Take 17 crystals that contain zinc. Their band gap, maximum zone-centre phonon frequency without LO shift and minimum optical phonon frequency, as listed below, were obtained from HSE06 calculations in the unnamed code.

| crystal | band gap (eV) | max. phonon at Γ, no LO shift (cm⁻¹) | min. optical phonon at Γ (cm⁻¹) |
|---|---|---|---|
| ZnTe (P6_3mc) | 2.171 | 200.3 | 26.70 |
| ZnS (P6_3mc) | 3.308 | 343.3 | 33.82 |
| ZnAu2SiSe2S2 (C2) | 1.509 | 467.9 | 39.81 |
| ScZnAu6 (P4/mmm) | 0.000 | 199.8 | 47.20 |
| ZnTe (P6_422) | 1.277 | 191.1 | 50.96 |
| SrZnCuGe2 (I-4m2) | 0.000 | 227.1 | 62.29 |
| ZnCdSi2As4 (I-4) | 1.661 | 400.7 | 63.88 |
| Y3Zn2Au (P4/mmm) | 0.000 | 157.2 | 64.50 |
| ZnCu2SiS4 (Pmn2_1) | 2.654 | 531.4 | 64.74 |
| ZnSnAs2 (I-42d) | 0.665 | 235.8 | 66.35 |
| ZnGeAs2 (I-42d) | 0.974 | 278.6 | 74.06 |
| Y3Zn2Cu (P4/mmm) | 0.000 | 154.1 | 75.02 |
| ZnAl2Se4 (I-42m) | 3.064 | 412.5 | 91.02 |
| HfTiZn2O6 (R3) | 4.875 | 778.2 | 100.39 |
| Zn2GeSnO6 (R3) | 3.806 | 678.2 | 115.45 |
| Zn2AlCu5 (I4/mmm) | 0.000 | 279.2 | 125.08 |
| Zn2Si (antifluorite) | 0.000 | 231.0 | 137.68 |

Now compare the maximum zone-centre phonon frequency without LO shift with the band gap. Crystals whose maximum zone-centre phonon frequency without LO shift is higher mostly have a larger band gap too. This is a tendency, not a strict rule. Zn2AlCu5 and ZnTe (P6_422) break the pattern. The maximum zone-centre phonon frequency without LO shift of Zn2AlCu5 is higher: 279.2 cm⁻¹ against 191.1 cm⁻¹. But its band gap is smaller: 0.000 eV against 1.277 eV. Here is another exception. ZnGeAs2 has the higher maximum zone-centre phonon frequency without LO shift, 278.6 cm⁻¹ against 200.3 cm⁻¹ for ZnTe (P6_3mc). Still, its band gap is smaller: 0.974 eV against 2.171 eV. Take ZnTe (P6_3mc) and ScZnAu6. The maximum zone-centre phonon frequency without LO shift barely differs, 200.3 cm⁻¹ versus 199.8 cm⁻¹. The band gap does differ, 2.171 eV versus 0.000 eV.